Below are 12 crystals that contain yttrium with their volume per atom and density. We computed them with r2SCAN+SOC, using the unnamed plane-wave code.

<table>
<tr><th>crystal</th><th>volume per atom (Å³)</th><th>density (g/cm³)</th></tr>
<tr><td>YTaO4 (P-4m2)</td><td>11.387</td><td>8.11</td></tr>
<tr><td>YGa2N3 (P2_1/m)</td><td>12.998</td><td>5.76</td></tr>
<tr><td>YNbC2 (R-3m)</td><td>13.252</td><td>6.45</td></tr>
<tr><td>YHfC2 (R-3m)</td><td>14.219</td><td>8.51</td></tr>
<tr><td>Y2O3 (R3m)</td><td>15.183</td><td>4.94</td></tr>
<tr><td>YRh2 (cubic Laves)</td><td>17.573</td><td>9.28</td></tr>
<tr><td>Y2Al5In (I4/mmm)</td><td>20.007</td><td>4.44</td></tr>
<tr><td>Y3Mg2Zn (P-3m1)</td><td>25.881</td><td>4.07</td></tr>
<tr><td>Y3Mg2Al (P-3m1)</td><td>26.000</td><td>3.64</td></tr>
<tr><td>Cs2YCuBr6 (Fm-3m)</td><td>33.024</td><td>4.51</td></tr>
<tr><td>Cs2YAgBr6 (Fm-3m)</td><td>35.720</td><td>4.38</td></tr>
<tr><td>Cs2YInBr6 (Fm-3m)</td><td>41.499</td><td>3.80</td></tr>
</table>

Crystals with a larger volume per atom mostly have a lower density. The trend fails for YRh2 and YGa2N3. YRh2 has the larger volume per atom of the two, 17.573 Å³ against 12.998 Å³. Still, its density is higher, at 9.28 g/cm³ against 5.76 g/cm³.

YRh2 has the larger volume per atom but is still denser than YGa2N3. The reason is its heavier atoms: the mean atomic mass is 98.24 u against 45.06 u. Density is mean atomic mass over volume per atom. Crystals that contain bromine (3 of them) average 36.748 Å³ in volume per atom, the rest 17.389 Å³.

Calculations like these cannot tell whether each crystal can be made. Some of them exist only on paper.